# Volume per atom, Young's modulus and density of crystals of space group R3m

Using UPET at the PET-OMat-S level, we calculated the volume per atom, Young's modulus and density of 14 crystals of space group R3m. The values are listed below.

```
crystal       volume per atom (Å³)  Young's modulus (GPa)  density (g/cm³)
Mg3Cd2TeS4                    26.1                  46.34            3.519
SnSeS                         26.1                  58.20            4.881
Mn2CoAgSb2                    19.2                  83.34            7.480
AlIn4P5                       25.2                  85.05            4.218
Al5Ga3B2As10                  21.7                 106.11            4.261
CoNiPdIrSi8                   14.4                 107.29            6.146
Ta3V8W                        14.9                 158.92           10.516
AlGaIn3N5                     14.1                 172.06            6.022
LiFe6Si3Ge                    12.1                 174.87            6.246
ZrHfNi2Sn2                    19.1                 184.43            9.055
CoNi2Pt2                      13.0                 247.49           14.421
Ta3Co7W3                      13.2                 281.86           14.563
Ta3NbCo8                      12.6                 292.50           12.129
HfTaVC2                       12.6                 326.91           11.418
```

Crystals with a higher Young's modulus tend to have a smaller volume per atom, although the trend is not perfect. Compare Ta3Co7W3 with LiFe6Si3Ge: Ta3Co7W3 has the higher Young's modulus (281.86 GPa against 174.87 GPa) but the larger volume per atom (13.2 Å³ against 12.1 Å³).

The same is true of ZrHfNi2Sn2 and CoNiPdIrSi8. With a Young's modulus of 184.43 GPa, ZrHfNi2Sn2 sits above CoNiPdIrSi8 at 107.29 GPa, yet the volume per atom of ZrHfNi2Sn2 (19.1 Å³) is larger than that of CoNiPdIrSi8 (14.4 Å³). Compare Al5Ga3B2As10 and CoNiPdIrSi8. Their Young's moduli are close, 106.11 GPa and 107.29 GPa, yet their volumes per atom are not: 21.7 Å³ for Al5Ga3B2As10 against 14.4 Å³ for CoNiPdIrSi8.